## Table of effective electron mass, effective hole mass and minimum direct gap, crystals that contain sulfur

10 crystals that contain sulfur are listed below with their effective electron mass, effective hole mass and minimum direct gap. All values were calculated with r2SCAN in VASP. Before these calculations, each structure was relaxed with rev-vdW-DF2.

| crystal | structure | electron mass (mₑ) | hole mass (mₑ) | minimum direct gap (eV) |
|---|---|---|---|---|
| WMoTe3S | P3m1 | 0.785 | 1.09 | 0.4 |
| ZrSn2S6 | P-3m1 | 0.628 | 0.89 | 1.8 |
| HfPtSe2S2 | Pm | 0.511 | 0.81 | 0.9 |
| ZrHf2S6 | P-3m1 | 0.667 | 0.76 | 1.8 |
| MoS2 | P6_3/mmc | 0.610 | 0.73 | 1.8 |
| Sn3Se5S | P3m1 | 0.312 | 0.66 | 1.1 |
| HfPtS4 | P2/m | 0.446 | 0.60 | 1.2 |
| ZrPtS4 | P2/m | 0.435 | 0.57 | 1.1 |
| ZrTi2S6 | P-3m1 | 0.646 | 0.56 | 0.6 |
| ZnPbSeS | P6_3mc | 0.315 | 0.53 | 1.7 |

Although Sn3Se5S and ZnPbSeS are close in effective electron mass (0.312 mₑ and 0.315 mₑ), the minimum direct gap of Sn3Se5S is 1.1 eV and that of ZnPbSeS is 1.7 eV. Sorting by the effective electron mass gives no recognizable order in the minimum direct gap.

Caveat: makeability is not tested here, and some of these crystals exist only on paper.